# Minimum direct gap and effective electron mass of crystals of three elements

This entry collects minimum direct gap and effective electron mass for 12 crystals of three elements. None of the values is measured: I calculated all of them in GPAW 26.7.0 with LDA. Before these calculations I relaxed the crystal structures with a different method, r2SCAN.

```
crystal          structure  minimum direct gap (eV)  electron mass (mₑ)
Li2SiO3             Cmc2_1                      5.6                0.57
RbNaF2              P4/mmm                      4.7                0.53
Si3Ge3N8                Cc                      3.6                0.41
CsPbF3                 R3c                      3.4                0.94
InBO3                 R-3c                      3.2                0.45
NbBiO4              Cmc2_1                      2.6                0.82
CsLaS2                R-3m                      2.5                0.57
Ag3AsO3                R3c                      2.0                1.03
BaTiO3    cubic perovskite                      1.8                0.57
ScAlN2              Pca2_1                      1.8                0.77
RbKTe3              Cmc2_1                      0.6                0.52
ZnCd3Se4                Pm                      0.4                0.04
```

Between effective electron mass and minimum direct gap there is no evident link in these data. With effective electron masses of 0.53 mₑ and 0.52 mₑ, RbNaF2 and RbKTe3 are almost alike in this respect. Their minimum direct gaps, 4.7 eV and 0.6 eV, are not.